**Calculated effective hole mass and band gap of crystals that contain oxygen**

This exercise uses 6 crystals that contain oxygen. Their effective hole mass and band gap come from calculations with LDA in SIESTA 5.4.2. The structures used here come from an earlier relaxation with r2SCAN. Note the mean atomic mass column. It is taken from the formula, not from the calculations. Keep in mind that LDA usually gives band gaps smaller than the measured values.

| crystal | structure | hole mass (mₑ) | band gap (eV) | mean atomic mass (u) |
|---|---|---|---|---|
| Ti3SnPb2O9 | P4/mmm | 0.43 | 1.30 | 54.71 |
| LiTaO2 | P6_3/mmc | 0.65 | 1.87 | 54.97 |
| TiO2 | Pbca | 1.45 | 2.18 | 26.62 |
| Li2TaNbO6 | R-3 | 1.65 | 2.72 | 38.37 |
| YNbO4 | P2/c | 1.73 | 3.30 | 40.97 |
| LiNbO3 | R3c | 1.85 | 3.46 | 29.57 |

Of all the crystals, LiNbO3 has the largest band gap. It is 3.46 eV. At the other end stands Ti3SnPb2O9, with 1.30 eV. The order by effective hole mass and the order by band gap are the same. This holds for every crystal in the table.